## Maximum shift of a host atom and maximum gap near the Fermi level for hydrogen interstitials

Calculated values of maximum shift of a host atom and maximum gap near the Fermi level are reported here for 17 hydrogen interstitials. They were obtained with tblite 0.8.0 at the GFN1-xTB level.

| crystal | crystal structure | defect | max. shift of a host atom (Å) | max. gap near the Fermi level (eV) |
|---|---|---|---|---|
| Si7SnC8 | Pm | H interstitial, cell of 33 atoms | 0.508 | 1.196 |
| WSe2 | P6_3/mmc | H interstitial, cell of 25 atoms | 0.121 | 0.790 |
| B2PN | R3m | H interstitial, cell of 29 atoms | 0.672 | 0.799 |
| Si2Ge | C2/m | H interstitial, cell of 37 atoms | 0.423 | 0.245 |
| Si4SnC5 | P3m1 | H interstitial, cell of 41 atoms | 0.498 | 0.896 |
| W2SeS3 | P3m1 | H interstitial, cell of 25 atoms | 0.158 | 1.025 |
| Si5SnC6 | P3m1 | H interstitial, cell of 37 atoms | 0.180 | 1.570 |
| Si4Ge5Sn | I-4 | H interstitial, cell of 41 atoms | 0.497 | 0.469 |
| SiGe5 | Imm2 | H interstitial, cell of 31 atoms | 0.472 | 0.280 |
| Ag4Br3Cl | Pm-3m | H interstitial, cell of 33 atoms | 1.006 | 1.682 |
| W3MoS8 | P-6m2 | H interstitial, cell of 49 atoms | 0.147 | 0.900 |
| Si | I4_1/amd | H interstitial, +1% biaxial strain in the (001) plane, cell of 33 atoms | 0.445 | 0.383 |
| SiGe | C2/m | H interstitial, cell of 37 atoms | 0.440 | 0.295 |
| TiSi5C6 | P3m1 | H interstitial, cell of 49 atoms | 0.095 | 0.390 |
| SiC | Amm2 | H interstitial, +3% biaxial strain in the (001) plane, cell of 33 atoms | 0.484 | 0.954 |
| MoSeS | P-3m1 | H interstitial, +3.6% biaxial strain in the (0001) plane, cell of 25 atoms | 0.061 | 0.890 |
| WS2 | P6_3/mmc | H interstitial, cell of 25 atoms | 0.161 | 1.079 |

The maximum shift of a host atom ranges from 0.061 Å for the H interstitial in MoSeS to 1.006 Å for the H interstitial in Ag4Br3Cl. For the crystals considered here, knowing the maximum shift of a host atom gives little indication of the maximum gap near the Fermi level.